# Calculated mean nearest-neighbour distance and density of crystals that contain iodine

For 14 crystals that contain iodine, the mean nearest-neighbour distance and density were calculated with PET-OMAD-S, using UPET, and are collected in the following table.

```
crystal                    mean nearest-neighbour distance (Å)  density (g/cm³)
NaLiAg6I8 (F-43m)                                         2.81              5.1
NaAg3I4 (P-43m)                                           2.83              4.9
SrCaPI (Pmm2)                                             2.86              2.9
Cs2SnI3Br3 (Fmm2)                                         3.00              4.7
K2CuBiI6 (Fm-3m)                                          3.06              4.7
Cs2TlAuI6 (P4/mmm)                                        3.11              5.7
Na3LiI4 (Pm-3m)                                           3.15              3.9
Cs8Mg4Sb3AsI4 (P1)                                        3.15              3.9
KHgI3 (cubic perovskite)                                  3.19              5.0
LuI2 (fluorite)                                           3.19              7.1
LiI (CsCl type)                                           3.30              4.0
Tl3IBr2 (P-6m2)                                           3.31              6.7
RbSr2AsI2 (P-6m2)                                         3.31              4.3
CsSnI3 (cubic perovskite)                                 3.31              4.6
```

Of all crystals listed, LuI2 has the highest density, at 7.1 g/cm³, and SrCaPI the lowest, at 2.9 g/cm³. Within this table, the density gives no clear indication of the mean nearest-neighbour distance.